**The longitudinal speed of sound and mean nearest-neighbour distance of crystals of two elements from calculation**

Every value in the table below is a calculated one: GPAW was used with PBEsol to obtain the longitudinal speed of sound and mean nearest-neighbour distance of 10 crystals of two elements.

| crystal | structure | longitudinal speed of sound (km/s) | mean nearest-neighbour distance (Å) |
|---|---|---|---|
| SrI2 | fluorite | 2.8 | 3.43 |
| SnSb | rock salt | 3.7 | 3.04 |
| GeSb | rock salt | 4.2 | 2.86 |
| TaNb | CsCl type | 4.6 | 2.84 |
| GeSe2 | I-42d | 2.7 | 2.38 |
| Co2P | antifluorite | 7.4 | 2.21 |
| ZrO2 | fluorite | 8.0 | 2.19 |
| FeF2 | P4_2/mnm | 5.9 | 2.02 |
| FeN | I4/mmm | 7.1 | 2.01 |
| ReO3 | ReO3 type | 7.6 | 1.87 |

The mean nearest-neighbour distance ranges from 1.87 Å for ReO3 up to 3.43 Å for SrI2. A larger mean nearest-neighbour distance and a lower longitudinal speed of sound tend to go together in these crystals, even if not every crystal fits the pattern. Not every pair follows this pattern. Compare SnSb and GeSe2: SnSb has the larger mean nearest-neighbour distance, 3.04 Å to 2.38 Å, and still its longitudinal speed of sound, 3.7 km/s, is higher than the 2.7 km/s of GeSe2.